### Computed values of substitution energy and maximum gap near the Fermi level for zinc-doped crystals

Listed here are the substitution energy and maximum gap near the Fermi level of 15 zinc-doped crystals, each value calculated with PBEsol in Quantum ESPRESSO 7.5.

| crystal | crystal structure | defect | substitution energy (eV) | max. gap near the Fermi level (eV) |
|---|---|---|---|---|
| Li2AlGaO4 | C2/m | Zn-doped, cell of 32 atoms | 2.984 | 4.4 |
| AlBN2 | P3m1 | Zn-doped, −1% biaxial strain in the (0001) plane, cell of 36 atoms | 2.862 | 3.8 |
| AlN | wurtzite | Zn-doped, cell of 48 atoms | 4.618 | 3.7 |
| LiH2N | I-4 | Zn-doped, cell of 32 atoms | 2.491 | 2.6 |
| LiAl10CuO16 | P2/m | Zn-doped, cell of 28 atoms | 3.113 | 2.3 |
| AlInS3 | R32 | Zn-doped, cell of 30 atoms | 2.387 | 1.4 |
| GaP | I-4m2 | Zn-doped, +2.4% biaxial strain in the (001) plane, cell of 32 atoms | 0.845 | 1.0 |
| AlIn3P4 | R3m | Zn-doped, cell of 32 atoms | 1.282 | 1.0 |
| ScAlGaN3 | I4mm | Zn-doped, cell of 30 atoms | 1.560 | 0.8 |
| Cd2SeS | P3m1 | Zn-doped, cell of 32 atoms | -0.251 | 0.6 |
| GaAgSeS | P-4 | Zn-doped, cell of 32 atoms | 0.764 | 0.6 |
| ScSbTe3 | – | Zn-doped, sheet, cell of 20 atoms | 2.935 | 0.6 |
| Ba3TiFe2O9 | P-3m1 | Zn-doped, cell of 30 atoms | 0.520 | 0.5 |
| Cu10Hg2Sb4S13 | I-42m | Zn-doped, cell of 29 atoms | -0.574 | 0.3 |
| Al2SbP | P-4m2 | Zn-doped, cell of 32 atoms | 0.733 | 0.3 |

- The substitution energy ranges from -0.574 eV for Zn-doped Cu10Hg2Sb4S13 to 4.618 eV for Zn-doped AlN.
- The maximum gap near the Fermi level tends to grow with the substitution energy, with some exceptions.
- One deviation concerns Zn-doped ScSbTe3 and Zn-doped GaP: with 2.935 eV against 0.845 eV, Zn-doped ScSbTe3 has the higher substitution energy, yet its maximum gap near the Fermi level, 0.6 eV, is smaller than the 1.0 eV of Zn-doped GaP.
- In substitution energy, Zn-doped Li2AlGaO4 and Zn-doped ScSbTe3 are almost equal, at 2.984 eV and 2.935 eV. In maximum gap near the Fermi level they are not, at 4.4 eV and 0.6 eV.

For the neutral defects listed, the energies are relative to the pure elements, with which atoms are exchanged.